Calculated density and volume per atom of crystals of three elements

This table lists 7 crystals of three elements together with their density and volume per atom, each computed with PBE as implemented in the unnamed plane-wave code.

\begin{tabular}{lrrr}
\hline
crystal & structure & density (g/cm³) & volume per atom (Å³) \\
\hline
ZrPb2O5 & Pmmn & 7.01 & 17.3 \\
Sc2Ga5As & P4/nmm & 5.78 & 18.4 \\
Al3SiSe & P3m1 & 3.08 & 20.3 \\
KBe4I & P6/mmm & 2.75 & 20.3 \\
Na3Ti2O & P6/mmm & 1.35 & 36.9 \\
Ga2SeS2 & P6/mmm & 3.56 & 26.4 \\
AlGa3Sb2 & P6/mmm & 3.77 & 35.2 \\
\hline
\end{tabular}

Values of the volume per atom range from 17.3 Å³ for ZrPb2O5 to 36.9 Å³ for Na3Ti2O. In broad terms, the density tends to be lower where the volume per atom is larger. Comparing AlGa3Sb2 with KBe4I illustrates a departure from the trend. With a volume per atom of 35.2 Å³ against 20.3 Å³, AlGa3Sb2 might be expected to follow the pattern, yet its density of 3.77 g/cm³ is higher than the 2.75 g/cm³ found for KBe4I. Despite occupying more volume per atom, AlGa3Sb2 is denser than KBe4I. This is explained by the mean atomic mass, which is 79.95 u for AlGa3Sb2 and 33.67 u for KBe4I.